### Table of defect formation energy, maximum shift of a host atom and outward shift of the neighbours for selenium vacancies in crystals that contain selenium

Below are the defect formation energy, maximum shift of a host atom and outward shift of the neighbours for 8 selenium vacancies in crystals that contain selenium. I obtained every value from r2SCAN calculations run in the unnamed plane-wave code.

| crystal | crystal structure | defect | defect formation energy (eV) | max. shift of a host atom (Å) | mean outward shift of neighbours (Å) |
|---|---|---|---|---|---|
| Cd6TeSe5 | P3m1 | Se vacancy (site 2 of 5), cell of 35 atoms | 3.131 | 0.975 | −0.44 |
| Cd3Se2S | Cm | Se vacancy (site 3 of 4), cell of 35 atoms | 2.862 | 0.716 | −0.32 |
| BaAl2Se2S2 | Cccm | Se vacancy, cell of 41 atoms | 3.662 | 0.247 | −0.20 |
| ZnSe | R3m | Se vacancy (site 4 of 4), cell of 31 atoms | 3.893 | 0.841 | −0.13 |
| In4AgSbSe8 | R3m | Se vacancy (next to 3 In and 1 Sb), cell of 27 atoms | 1.294 | 0.686 | −0.07 |
| Pb4TeSe3 | Cmmm | Se vacancy (site 2 of 2), cell of 31 atoms | 2.674 | 0.185 | −0.05 |
| Mo5Te2Se8 | – | Se vacancy (site 7 of 8), sheet, cell of 29 atoms | 2.922 | 0.148 | −0.01 |
| ZrSeS | – | Se vacancy, sheet, cell of 35 atoms | 3.021 | 0.411 | 0.41 |

I see a general tendency for a larger outward shift of the neighbours to go with a smaller maximum shift of a host atom. I note an exception in the Se vacancy in In4AgSbSe8 compared with the Se vacancy in BaAl2Se2S2: its outward shift of the neighbours is larger (−0.07 Å versus −0.20 Å), while its maximum shift of a host atom is larger (0.686 Å versus 0.247 Å). The outward shift of the neighbours ranges from −0.44 Å for the Se vacancy in Cd6TeSe5 to 0.41 Å for the Se vacancy in ZrSeS. The defect energies are for atoms exchanged with the pure elements, and all defects are neutral.